Table of change in volume per atom and density of states near the Fermi level for arsenic-doped crystals

Calculations with GFN1-xTB in tblite 0.8.0 gave the change in volume per atom and density of states near the Fermi level of 11 arsenic-doped crystals, which are collected in the table below.

```
crystal	crystal structure	defect	change in volume (%)	DOS within 0.4 eV of the Fermi level (states/eV per atom)
Si4PbC5	P3m1	As-doped, cell of 30 atoms	4.23	0.103
Si6GeC5	Cm	As-doped, cell of 36 atoms	3.76	0.143
Ge7C	P-43m	As-doped, cell of 32 atoms	3.25	0.135
Si3Ge3C2	R3m	As-doped, cell of 32 atoms	0.71	0.117
Ge	R-3	As-doped, cell of 32 atoms	0.31	0.194
Si2Ge7Sn	R3m	As-doped, cell of 30 atoms	-0.13	0.147
Si5Ge2C	R3m	As-doped, cell of 32 atoms	-0.69	0.170
Si4Ge3C	P-43m	As-doped, cell of 32 atoms	-0.74	0.118
NbW2MoS8	P-6m2	As-doped, cell of 36 atoms	-1.40	0.352
TaMo3S8	P-6m2	As-doped, cell of 36 atoms	-1.68	0.370
NbMoS4	P-6m2	As-doped, cell of 24 atoms	-3.10	0.615
```

On the whole, where the change in volume per atom was larger, the density of states near the Fermi level was lower. One exception was As-doped Ge, whose change in volume per atom of 0.31 % was larger than the -0.74 % of As-doped Si4Ge3C, while its density of states near the Fermi level, 0.194 states/eV per atom, was higher than that of As-doped Si4Ge3C, 0.118 states/eV per atom. Of the crystals in the table, As-doped NbMoS4 had the highest density of states near the Fermi level, at 0.615 states/eV per atom, and As-doped Si4PbC5 the lowest, at 0.103 states/eV per atom.